# Crystals that contain selenium: mean nearest-neighbour distance, effective hole mass and formation energy

For 9 crystals that contain selenium, mean nearest-neighbour distance, effective hole mass and formation energy were computed at the PBE+D3(BJ) level using VASP and are summarized in the table.

```
crystal             mean nearest-neighbour distance (Å)  hole mass (mₑ)  formation energy (eV/atom)
NbAuSe2O7 (Cmcm)                                  1.837           2.187                       -1.18
NbSe2Br2 (C2/m)                                   2.544           1.656                       -0.87
Sn3Se2S4 (Cm)                                     2.613           1.116                       -0.47
W2TeSe3 (P3m1)                                    2.570           0.950                       -0.41
Mo2SeS3 (R3m)                                     2.421           0.740                       -0.92
Al8Se7S (P3m1)                                    2.435           0.436                       -0.68
Al2Ga4Se3S3 (Cm)                                  2.363           0.394                       -0.70
Bi2Sb6Te6Se5S (Pm)                                2.917           0.154                       -0.23
AlGaTl2Se3S (P3m1)                                2.558           0.124                       -0.36
```

In most cases the mean nearest-neighbour distance is larger where the formation energy is higher. Compared with Sn3Se2S4, AlGaTl2Se3S has a higher formation energy (-0.36 eV/atom against -0.47 eV/atom), while its mean nearest-neighbour distance is smaller (2.558 Å against 2.613 Å).